## Computed band gaps of crystals of space group Pm

For 13 crystals of space group Pm we computed the band gaps at the GLLB-SC level in GPAW 26.7.0. The results are given in the following table. We took structures that had already been relaxed with LDA. Unlike the other columns, the mean atomic mass is simply worked out from the formula.

```
crystal      band gap (eV)  mean atomic mass (u)
Al2InBAs4             1.03                    60
Mg3Cd4HgTe8           1.78                   109
Mg3Cd4HgSe8           1.94                    85
Ga2AsP                2.05                    61
Ta2VSbO10             2.09                    50
Mg3Cd4HgS8            2.79                    61
Ta3VO10               2.94                    54
YAlGa2N4              3.19                    39
TaSbO5                3.64                    55
Ge2SiN4               4.97                    33
ZrTi3O8               5.41                    30
ZrHfTi2O8             6.05                    41
Si5GeN8               6.52                    23
```

Crystals with a higher mean atomic mass tend to have a smaller band gap, though not in every case. The trend does not hold for Mg3Cd4HgSe8 and Al2InBAs4. The mean atomic mass is 85 u for Mg3Cd4HgSe8 and 60 u for Al2InBAs4, while the band gap is 1.94 eV for Mg3Cd4HgSe8, which is larger than the 1.03 eV of Al2InBAs4.